Results for crystals that contain niobium: volume per atom and density

Each of the 9 crystals that contain niobium in the table was calculated with LDA in the unnamed code, and the table gives the resulting volume per atom and density.

| crystal | volume per atom (Å³) | density (g/cm³) |
|---|---|---|
| NaLiNb2O6 (R3) | 10.941 | 4.731 |
| CaNbO3 (R-3c) | 11.872 | 5.063 |
| K2TaNbO6 (I4mm) | 12.366 | 6.016 |
| BaNbO3 (cubic perovskite) | 13.203 | 6.999 |
| Ba2YNbO6 (Fm-3m) | 14.497 | 6.328 |
| TiNbAl4 (Amm2) | 15.306 | 4.497 |
| Nb4AsP3 (Cm) | 15.690 | 7.137 |
| NbReS4 (P-6m2) | 17.318 | 6.510 |
| NbSbS4 (Cmmm) | 22.004 | 4.313 |

Sorting the crystals by density does not bring any clear order into their volumes per atom. Density is the mean atomic mass divided by the volume per atom. With the mass in u and the volume in Å³, multiplying this ratio by 1.6605 gives the density in g/cm³. Whether every crystal considered here can be made is not something these calculations can establish, and some exist only on paper.